## Table of band gap and lattice parameter a for crystals of space group Pmm2 that contain arsenic

Listed are 12 crystals of space group Pmm2 that contain arsenic with their band gap and lattice parameter a, all calculated with r2SCAN as implemented in GPAW 26.7.0.

```
crystal       band gap (eV)  a (Å)
In3AgSbAsSe2           0.00  4.389
GaIn3SbAs3             0.00  4.305
AlInSbAs               0.60  4.301
GaInSbAs               0.00  4.298
InTlAsP                0.00  4.285
AlIn5As6               0.42  4.262
AlGaBiAs               0.00  4.242
Ga4BiAs3               0.00  4.125
AlTlAsP                0.51  4.107
TaZn2SbAs4             0.00  4.102
GaTlAsP                0.00  4.101
TaWMo2As4              0.00  3.359
```

The lattice parameters a span 3.359 Å (TaWMo2As4) to 4.389 Å (In3AgSbAsSe2). In this set, lattice parameters a and band gaps vary without any clear connection. For the 6 crystals that contain indium, the mean lattice parameter a comes to 4.307 Å, while the other crystals give 4.006 Å. Some of these crystals exist only on paper. Calculations of this kind leave open whether they can be made.